## Point defects in crystals that contain palladium: defect formation energy and maximum shift of a host atom

For 11 point defects in crystals that contain palladium, the defect formation energy and maximum shift of a host atom shown below come from calculations with MACE-MPA-0, run in MACE 0.3.16.

```
crystal     crystal structure                                                                 defect  defect formation energy (eV)  max. shift of a host atom (Å)
PdSeO3                      –                       O vacancy (3-fold site), sheet, cell of 19 atoms                          2.44                          0.472
ZnAl4Pd                  I222  Pd vacancy, −1.2% biaxial strain in the (100) plane, cell of 23 atoms                          2.21                          0.210
Co2PdPtSi4                 Pm             Co vacancy (next to 2 Co, 2 Pt and 6 Si), cell of 31 atoms                          1.71                          0.257
NiPdSi                  P-62m            Pd-on-Si antisite (next to 3 Ni and 6 Pd), cell of 27 atoms                          1.70                          0.192
PdPtTe2Se2                 Pm                                    Te-on-Pd antisite, cell of 24 atoms                          1.31                          0.266
Pd2As                   P-62m                             As vacancy (site 2 of 2), cell of 26 atoms                          1.08                          0.202
Pd6Si2Ge                   P3                      Ge-on-Si antisite (site 2 of 2), cell of 27 atoms                          0.65                          0.056
YPdSb            half-Heusler                                      Pd interstitial, cell of 25 atoms                          0.34                          0.079
CuPd2Sn                  Pmmm      Sn-on-Cu antisite (next to 2 Cu, 6 Pd and 4 Sn), cell of 32 atoms                          0.33                          0.191
Ga5Pd                  I4/mcm                            Ga vacancy (10-fold site), cell of 47 atoms                          0.30                          0.189
Hf2Pd            antifluorite                                       O interstitial, cell of 25 atoms                         −3.63                          0.156
```

As a rule, maximum shift of a host atom and defect formation energy rise together in this table. Not every pair fits. With a maximum shift of a host atom of 0.189 Å, the Ga vacancy in Ga5Pd is ahead of the Ge-on-Si antisite in Pd6Si2Ge at 0.056 Å, but its defect formation energy of 0.30 eV is lower than the 0.65 eV of the Ge-on-Si antisite in Pd6Si2Ge. A further case is the Te-on-Pd antisite in PdPtTe2Se2 set beside the Pd vacancy in ZnAl4Pd. Here the larger maximum shift of a host atom belongs to the Te-on-Pd antisite in PdPtTe2Se2, 0.266 Å against 0.210 Å, yet the Te-on-Pd antisite in PdPtTe2Se2 comes out with a defect formation energy of 1.31 eV, which is lower than the 2.21 eV of the Pd vacancy in ZnAl4Pd. In these figures, the defects carry no charge, and atoms are exchanged with the pure elements.